Calculated electron affinity, ionisation energy and band gap of films that contain bromine

Below are 10 films that contain bromine. The electron affinity, ionisation energy and band gap in the table come from LDA calculations run in VASP 6.6.1. All geometries come from an earlier relaxation with PBE.

```json
[
  {"crystal": "CsAlBr4(100)", "crystal structure": "Pnma", "film": "12.6 Å", "electron affinity (eV)": 2.883, "ionisation energy (eV)": 7.0, "band gap (eV)": 4.101},
  {"crystal": "Rb2SnBr6(111)", "crystal structure": "Fm-3m", "film": "12.7 Å", "electron affinity (eV)": 5.227, "ionisation energy (eV)": 6.6, "band gap (eV)": 1.356},
  {"crystal": "CaBr2(001)", "crystal structure": "–", "film": "11 Å, Ca at the surface", "electron affinity (eV)": 2.574, "ionisation energy (eV)": 6.6, "band gap (eV)": 3.995},
  {"crystal": "Ca3Sn2Br10(001)", "crystal structure": "–", "film": "11 Å, Sn at the surface", "electron affinity (eV)": 3.639, "ionisation energy (eV)": 6.4, "band gap (eV)": 2.801},
  {"crystal": "Ca3Pb2Br10(001)", "crystal structure": "–", "film": "11 Å, Pb at the surface", "electron affinity (eV)": 3.467, "ionisation energy (eV)": 6.4, "band gap (eV)": 2.912},
  {"crystal": "Sr2Ca3Br10(001)", "crystal structure": "–", "film": "11 Å, Sr at the surface", "electron affinity (eV)": 2.309, "ionisation energy (eV)": 6.2, "band gap (eV)": 3.896},
  {"crystal": "NaAgBrCl(11-20)", "crystal structure": "R3m", "film": "8.3 Å", "electron affinity (eV)": 3.738, "ionisation energy (eV)": 6.0, "band gap (eV)": 2.245},
  {"crystal": "BiSb2I2Br(100)", "crystal structure": "P2_1", "film": "8.7 Å", "electron affinity (eV)": 4.475, "ionisation energy (eV)": 5.6, "band gap (eV)": 1.144},
  {"crystal": "CdBiS2Br(100)", "crystal structure": "C2/m", "film": "13.2 Å", "electron affinity (eV)": 4.631, "ionisation energy (eV)": 5.3, "band gap (eV)": 0.714},
  {"crystal": "K2SiBrF5(110)", "crystal structure": "–", "film": "12 Å, Br at the surface", "electron affinity (eV)": 2.887, "ionisation energy (eV)": 4.3, "band gap (eV)": 1.410}
]
```

CsAlBr4(100) has the largest band gap in the table at 4.101 eV, and CdBiS2Br(100) the smallest band gap at 0.714 eV. There is a tendency for the band gap to be smaller where the electron affinity is larger. An exception to this is CsAlBr4(100) compared with Sr2Ca3Br10(001). Its electron affinity is larger (2.883 eV against 2.309 eV), and still its band gap (4.101 eV) is larger than that of Sr2Ca3Br10(001) (3.896 eV). Compare CsAlBr4(100) and K2SiBrF5(110): almost equal in electron affinity (2.883 eV vs. 2.887 eV), yet the band gap differs clearly (4.101 eV vs. 1.410 eV). The 4 crystals that contain calcium have a mean band gap of 3.401 eV, against 1.828 eV for the rest.